The density of states near the Fermi level and formation energy of crystals of space group P-6m2

For 19 crystals of space group P-6m2, the table gives the density of states near the Fermi level and formation energy as rev-vdW-DF2 calculations in Quantum ESPRESSO 7.5 yield them. Unlike the other columns, the mean atomic mass needs no calculation, since the formula fixes it.

| crystal | DOS within 0.2 eV of the Fermi level (states/eV per atom) | formation energy (eV/atom) | mean atomic mass (u) |
|---|---|---|---|
| TaNbTe2Se2 | 1.059 | -0.591 | 114.50 |
| NbPI | 0.922 | -0.300 | 83.59 |
| TaSnTe4 | 0.837 | -0.099 | 135.01 |
| WSbBr | 0.778 | 0.296 | 128.50 |
| NbReS4 | 0.760 | -0.835 | 67.89 |
| WAsBr | 0.758 | 0.148 | 112.89 |
| TiReTe4 | 0.712 | -0.211 | 124.08 |
| BeSiAs2 | 0.519 | 0.445 | 46.74 |
| HfTeS | 0.499 | -1.049 | 112.72 |
| GaBSb2 | 0.453 | 0.786 | 81.01 |
| NbWS4 | 0.436 | -1.079 | 67.50 |
| CaZnGeBi2 | 0.419 | -0.127 | 119.21 |
| PtMoTe2Se2 | 0.383 | -0.267 | 117.36 |
| Al2PI | 0.368 | -0.158 | 52.96 |
| ZrMoTe4 | 0.339 | -0.459 | 116.26 |
| MoSnSe4 | 0.329 | -0.290 | 88.42 |
| Tl2SbBr | 0.273 | -0.289 | 152.61 |
| Ga2BiI | 0.252 | -0.118 | 118.83 |
| GaBAs2 | 0.040 | 0.668 | 57.59 |

The formation energy varies from crystal to crystal without any evident link to the density of states near the Fermi level. For NbReS4 the density of states near the Fermi level is 0.760 states/eV per atom and for WAsBr it is 0.758 states/eV per atom, almost the same, but the formation energy reaches -0.835 eV/atom and 0.148 eV/atom respectively.